Calculated density of states near the Fermi level, work function and surface energy for films with (11-20) faces that contain nickel

For 7 films with (11-20) faces that contain nickel, we calculated the density of states near the Fermi level, work function and surface energy with r2SCAN, using VASP 6.6.1, and collect the results here.

```json
[
  {"crystal": "NiS(11-20)", "crystal structure": "R3m", "film": "9.4 Å", "DOS within 0.2 eV of the Fermi level (states/eV per atom)": 0.43, "work function (eV)": 5.511, "surface energy (J/m²)": 0.7},
  {"crystal": "Co2NiSi6(11-20)", "crystal structure": "P-3m1", "film": "7.5 Å", "DOS within 0.2 eV of the Fermi level (states/eV per atom)": 0.51, "work function (eV)": 5.094, "surface energy (J/m²)": 1.8},
  {"crystal": "ZnBe6Ni(11-20)", "crystal structure": "R-3m", "film": "7.3 Å", "DOS within 0.2 eV of the Fermi level (states/eV per atom)": 0.26, "work function (eV)": 5.007, "surface energy (J/m²)": 1.8},
  {"crystal": "Al3Ni2(11-20)", "crystal structure": "P-3m1", "film": "4.0 Å", "DOS within 0.2 eV of the Fermi level (states/eV per atom)": 0.67, "work function (eV)": 4.637, "surface energy (J/m²)": 1.9},
  {"crystal": "NiRu(11-20)", "crystal structure": "R-3m", "film": "5.2 Å", "DOS within 0.2 eV of the Fermi level (states/eV per atom)": 1.94, "work function (eV)": 4.574, "surface energy (J/m²)": 2.8},
  {"crystal": "Ni2MoSi3(11-20)", "crystal structure": "R3m", "film": "5.6 Å", "DOS within 0.2 eV of the Fermi level (states/eV per atom)": 0.70, "work function (eV)": 4.541, "surface energy (J/m²)": 2.0},
  {"crystal": "LaNi2Si(11-20)", "crystal structure": "R-3m", "film": "4.0 Å", "DOS within 0.2 eV of the Fermi level (states/eV per atom)": 0.85, "work function (eV)": 3.568, "surface energy (J/m²)": 1.6}
]
```

Across the table, density of states near the Fermi level and work function mostly move in opposite directions, a higher density of states near the Fermi level usually meaning a smaller work function. Despite a density of states near the Fermi level of 0.43 states/eV per atom, higher than the 0.26 states/eV per atom of ZnBe6Ni(11-20), NiS(11-20) has a work function of 5.511 eV, which is larger than the 5.007 eV of ZnBe6Ni(11-20). Of all entries, NiRu(11-20) has the highest density of states near the Fermi level, at 1.94 states/eV per atom, and ZnBe6Ni(11-20) the lowest, at 0.26 states/eV per atom.